# Calculated maximum atomic spin moment, density of states near the Fermi level and degree of spin polarisation near the Fermi level of crystals of three elements

Below are 6 crystals of three elements. Their maximum atomic spin moment, density of states near the Fermi level and degree of spin polarisation near the Fermi level were calculated using PW91 as implemented in GPAW. All structures were relaxed with PBE+D3(BJ) before these calculations. The mean atomic mass column is derived from the formula and is not a result of the runs.

\begin{tabular}{lrrrrr}
\hline
crystal & structure & max. spin moment of an atom (μB) & DOS within 0.2 eV of the Fermi level (states/eV per atom) & degree of spin polarisation (\%) & mean atomic mass (u) \\
\hline
VPSe4 & P-6m2 & 0.9 & 0.316 & 12.37 & 66 \\
VAsSe4 & P-6m2 & 0.9 & 0.338 & 21.67 & 74 \\
VBiSe4 & P-6m2 & 1.0 & 0.528 & 8.41 & 96 \\
Fe4Te3S & P4mm & 1.9 & 0.686 & 8.23 & 80 \\
Fe4Te3S & Pmm2 & 1.9 & 0.713 & 11.36 & 80 \\
Fe4Te3S & Amm2 & 1.8 & 0.734 & 2.68 & 80 \\
\hline
\end{tabular}

In most cases a crystal with a higher density of states near the Fermi level also has a larger maximum atomic spin moment. One exception is Fe4Te3S (Amm2), whose density of states near the Fermi level of 0.734 states/eV per atom is higher than the 0.686 states/eV per atom of Fe4Te3S (P4mm), whilst its maximum atomic spin moment, 1.8 μB, is smaller than 1.9 μB. Of the crystals listed, 3 contain sulfur. Their mean density of states near the Fermi level is 0.711 states/eV per atom, compared with 0.394 states/eV per atom for the rest. At the top end, Fe4Te3S (Amm2) reaches a density of states near the Fermi level of 0.734 states/eV per atom, and at the bottom end VPSe4 has 0.316 states/eV per atom.